We calculated the formation energy and density of states near the Fermi level for 6 crystals of four elements, using PBEsol in Quantum ESPRESSO, and collected the results in the table that follows. The mean atomic mass column is different from the others, since it comes straight from the formula rather than from any calculation.

| crystal | structure | formation energy (eV/atom) | mean atomic mass (u) | DOS within 0.2 eV of the Fermi level (states/eV per atom) |
|---|---|---|---|---|
| ZrNbCrN3 | Imm2 | −1.2072 | 46.4 | 0.45 |
| Co2NiSiGe2 | P3m1 | −0.1879 | 58.3 | 0.55 |
| Hf2AlInO6 | P4/mmm | −2.2900 | 59.5 | 0.07 |
| Ba2CdPtC6 | Fm-3m | 2.0242 | 65.4 | 1.08 |
| TaMo2CN2 | Cm | −0.7163 | 68.8 | 0.29 |
| Li3Nb2Ir3B | R3m | −0.1311 | 88.2 | 0.52 |

If you run down the column, Ba2CdPtC6 has the highest density of states near the Fermi level at 1.08 states/eV per atom, and Hf2AlInO6 has the lowest at 0.07 states/eV per atom. Looking across the table, a higher density of states near the Fermi level tends to come with a higher formation energy. Compare ZrNbCrN3 with TaMo2CN2. The density of states near the Fermi level is higher for ZrNbCrN3 (0.45 states/eV per atom against 0.29 states/eV per atom), but the formation energy of ZrNbCrN3 is lower (−1.2072 eV/atom against −0.7163 eV/atom).